Mean nearest-neighbour distance and density of states near the Fermi level for a set of crystals that contain phosphorus

Using VASP 6.6.1 with rev-vdW-DF2, I obtained mean nearest-neighbour distance and density of states near the Fermi level for 10 crystals that contain phosphorus. These are listed in the table. The mean atomic mass is given by the formula and was not part of the calculations.

| crystal | structure | mean nearest-neighbour distance (Å) | DOS within 0.2 eV of the Fermi level (states/eV per atom) | mean atomic mass (u) |
|---|---|---|---|---|
| SiP2C | Pmn2_1 | 1.9011 | 0.09 | 25.51 |
| TiBPN | P-6m2 | 1.8995 | 0.27 | 25.91 |
| InPN2 | Pmmn | 1.7783 | 0.14 | 43.45 |
| SiGeAsP | R3m | 2.3201 | 0.30 | 51.65 |
| MnRuP2 | P2_1/m | 2.2921 | 0.59 | 54.49 |
| ZnCdPBr | R3m | 2.6076 | 0.13 | 72.17 |
| AlInPI | P4mm | 2.7950 | 0.36 | 74.92 |
| WPF | P-6m2 | 2.4169 | 0.91 | 77.94 |
| ScInPI | P-6m2 | 2.6833 | 0.35 | 79.41 |
| AgWP2Se6 | C2 | 2.3254 | 0.53 | 82.75 |

I find the highest density of states near the Fermi level for WPF (0.91 states/eV per atom) and the lowest for SiP2C (0.09 states/eV per atom). Crystals with a higher density of states near the Fermi level mostly have a higher mean atomic mass as well. An exception is MnRuP2: its density of states near the Fermi level (0.59 states/eV per atom) is higher than that of ScInPI (0.35 states/eV per atom), yet its mean atomic mass (54.49 u) is lower than that of ScInPI (79.41 u).

Whether every crystal listed here can actually be made is not settled by calculations of this kind. Some are known only on paper.